### Results for crystals of space group P6/mmm: density and volume per atom

Calculated values of density and volume per atom follow for 10 crystals of space group P6/mmm. Method: PBE. Program: VASP 6.6.1. The column of mean atomic mass needs no calculation, only the formula.

\begin{tabular}{lrrr}
\hline
crystal & density (g/cm³) & volume per atom (Å³) & mean atomic mass (u) \\
\hline
Rb3AlC2 & 2.2 & 38.2 & 51 \\
TiGa3Se2 & 3.4 & 33.5 & 69 \\
TiTe3 & 5.7 & 31.4 & 108 \\
RbGe2Sb3 & 5.4 & 30.7 & 99 \\
RbAl2 & 2.6 & 29.8 & 46 \\
Sr2W & 7.1 & 27.9 & 120 \\
TiIn2 & 7.2 & 21.2 & 93 \\
NbAs & 7.1 & 19.6 & 84 \\
CuRe2 & 16.4 & 14.7 & 145 \\
Li4TaO & 5.7 & 10.9 & 37 \\
\hline
\end{tabular}

On the whole, the volume per atom is smaller where the density is higher. One exception: TiIn2 has a higher density than Li4TaO, 7.2 g/cm³ against 5.7 g/cm³, but a larger volume per atom, 21.2 Å³ against 10.9 Å³. Mean atomic mass explains it. For TiIn2 it is 93 u, for Li4TaO only 37 u. Since density is this mass divided by the volume per atom, TiIn2 ends up denser even with its larger volume per atom. TiTe3 is another exception. It has the higher density (5.7 g/cm³ against 2.6 g/cm³ for RbAl2), yet its volume per atom is larger, at 31.4 Å³ against 29.8 Å³. Why is TiTe3 denser than RbAl2 when its volume per atom is larger? Its atoms are heavier on average, at 108 u against 46 u. Density is mean atomic mass over volume per atom, and here the mass wins. The lowest density is that of Rb3AlC2, 2.2 g/cm³. The highest is that of CuRe2, 16.4 g/cm³.